Films with (100) faces: band gap and ionisation energy

We consider here 15 films with (100) faces, whose band gap and ionisation energy were computed with PBE+D4 in CP2K 2026.2 and are listed in the table that follows. The geometries used here are those obtained from an earlier relaxation with PBEsol.

```
crystal           crystal structure                     film  band gap (eV)  ionisation energy (eV)
Ca4P2O(100)                  I4/mmm                    4.5 Å           1.22                   3.025
CsAg3S2(100)                   C2/m                    7.3 Å           0.98                   4.070
In5Sb2As3(100)                I-4m2                    8.9 Å           0.66                   4.606
Ga3In3SbAs5(100)                  –  12 Å, Sb at the surface           0.96                   4.847
AlGa4As5(100)                   I-4                    9.0 Å           0.82                   4.869
Ga3In3As5N(100)                   –   12 Å, N at the surface           0.65                   4.922
GaInAs2(100)                      –  12 Å, As at the surface           0.93                   4.982
Ga3In3As5P(100)                   –   12 Å, P at the surface           0.95                   5.128
In3AsP2(100)                  I-4m2                    8.4 Å           1.14                   5.148
Cd3Hg2Te5(100)                I-4m2                    4.6 Å           1.84                   5.170
GaIn2As2N(100)                 Imm2                    3.8 Å           1.55                   5.302
Zn2HgSeS2(100)                 Imm2                    7.9 Å           1.58                   5.737
MgH2(100)                    rutile                   20.1 Å           3.25                   6.260
CsSrBr3(100)                   Pnma                   12.6 Å           4.14                   6.601
Ga2O3(100)                     C2/m                    6.0 Å           2.26                   7.037
```

At 4.14 eV, the band gap of CsSrBr3(100) is the largest in the table, whereas that of Ga3In3As5N(100), at 0.65 eV, is the smallest. In most cases, the crystal with the higher ionisation energy of a given pair is also the one with the larger band gap. Compare Ga3In3As5N(100) with Ca4P2O(100): the ionisation energy is higher for Ga3In3As5N(100) (4.922 eV, against 3.025 eV), whereas the band gap is smaller (0.65 eV, against 1.22 eV). Those crystals that contain arsenic, 8 in number, average 0.96 eV in band gap, whereas the rest average 2.18 eV.